**Density of states near the Fermi level, change in volume per atom and distance to the site's neighbours of point defects in crystals that contain phosphorus from calculation**

Below are 8 point defects in crystals that contain phosphorus. Their density of states near the Fermi level, change in volume per atom and distance to the site's neighbours come from r2SCAN calculations carried out in the unnamed code.

```
crystal,crystal structure,defect,DOS within 0.4 eV of the Fermi level (states/eV per atom),change in volume (%),mean distance to neighbours (Å)
Ti5Ni4P4,I4/m,"Co-doped, cell of 26 atoms",0.667,-0.20,2.5482
InP,rock salt,"Al-doped, cell of 32 atoms",0.455,-1.30,2.5955
MoP,WC type,"Fe-doped, cell of 36 atoms",0.387,-0.51,2.4173
In3Sb2P,P3m1,25% Ge,0.210,-3.36,2.6733
Zr2As3P,Pm,6.25% Hf,0.158,-0.13,2.8200
Al2Ga2AsPN2,P2,"Si-doped, cell of 32 atoms",0.153,0.42,2.3615
Ba3Zn2Au2P4,P-3m1,"Hg-doped, cell of 44 atoms",0.141,0.70,2.6776
AlGaPN,R3m,"Si-doped, cell of 28 atoms",0.132,0.02,1.9080
```

Hg-doped Ba3Zn2Au2P4 has the largest change in volume per atom in the table, 0.70 %, and In3Sb2P with 25% Ge the smallest, -3.36 %. A higher density of states near the Fermi level tends to go with a smaller change in volume per atom in this table. Co-doped Ti5Ni4P4 and In3Sb2P with 25% Ge go against this tendency: Co-doped Ti5Ni4P4 has the higher density of states near the Fermi level (0.667 states/eV per atom against 0.210 states/eV per atom), yet its change in volume per atom, -0.20 %, is larger than that of In3Sb2P with 25% Ge, -3.36 %.